## Crystals of the CsCl type and their elastic constant C11 and phonon-limited resistivity at 300 K

The table contains 10 crystals of the CsCl type. For each crystal it shows the elastic constant C11 and phonon-limited resistivity at 300 K, calculated with r2SCAN in the unnamed plane-wave code.

```
crystal  C11 (GPa)  resistivity from phonons at 300 K (μΩ cm)
YAu            134                                      26.06
LiLu            54                                      21.42
SrCd            42                                      19.44
LuAg           119                                      13.86
CaCd            50                                      10.77
GaNi           199                                      10.32
AlPd           211                                       7.35
ScRu           263                                       6.69
TiRu           458                                       5.33
ZnCu           147                                       4.01
```

Of all crystals in the table, TiRu has the highest elastic constant C11 and SrCd the lowest. As a rule of thumb for this table, the higher the phonon-limited resistivity at 300 K, the lower the elastic constant C11. Not every pair of crystals follows it. Compare YAu and CaCd. YAu has the higher phonon-limited resistivity at 300 K, 26.06 μΩ cm against 10.77 μΩ cm. Its elastic constant C11, however, is higher: 134 GPa against 50 GPa.